Crystals that contain tantalum: calculated formation energy, elastic constant C44 and transverse speed of sound

Below we give the formation energy, elastic constant C44 and transverse speed of sound for 6 crystals that contain tantalum, as calculated with PBEsol in VASP.

| crystal | formation energy (eV/atom) | C44 (GPa) | transverse speed of sound (km/s) |
|---|---|---|---|
| TaCu2 (P6/mmm) | 0.028 | 56.6 | 2.63 |
| TaRuW2 (F-43m) | -0.033 | 125.8 | 2.67 |
| TaW2Mo (F-43m) | -0.113 | 113.5 | 2.77 |
| Na3TaS4 (P-43m) | -1.070 | 1.9 | 1.43 |
| YTaGe2O8 (I-4) | -2.525 | 66.9 | 3.45 |
| Na2TaNbO6 (Fm-3m) | -2.648 | 77.5 | 4.46 |

The formation energy and the transverse speed of sound run in opposite directions: where the formation energy is higher, the transverse speed of sound is usually lower. Compared with Na3TaS4, TaRuW2 has a higher formation energy (-0.033 eV/atom against -1.070 eV/atom), yet a higher transverse speed of sound (2.67 km/s against 1.43 km/s), contrary to the trend. The highest formation energy belongs to TaCu2 (0.028 eV/atom) and the lowest formation energy to Na2TaNbO6 (-2.648 eV/atom).